Exercise on sheets that contain sulfur: density of states near the Fermi level and work function

The table below lists the density of states near the Fermi level and work function of 9 sheets that contain sulfur, all calculated with optB88-vdW in VASP 6.6.1. We did not relax the structures again, since they had already been relaxed with PBE+D3(BJ).

```
crystal           form  DOS within 0.2 eV of the Fermi level (states/eV per atom)  work function (eV)
WMoTe2S2  single layer                                                       0.35                5.02
NbS2      single layer                                                       0.61                5.53
HfNb3S8       2 layers                                                       0.46                5.61
HfNbS4        2 layers                                                       0.42                5.61
TiSeS         2 layers                                                       0.24                5.64
Nb2CS2        2 layers                                                       0.27                5.81
HfVS4     single layer                                                       0.47                6.05
VMoS4     single layer                                                       0.56                6.17
NbWS4         4 layers                                                       0.49                6.21
```

For these crystals, the work function and the density of states near the Fermi level appear to vary independently of each other. No crystal in the table exceeds NbS2 in density of states near the Fermi level (0.61 states/eV per atom), and none falls below TiSeS (0.24 states/eV per atom).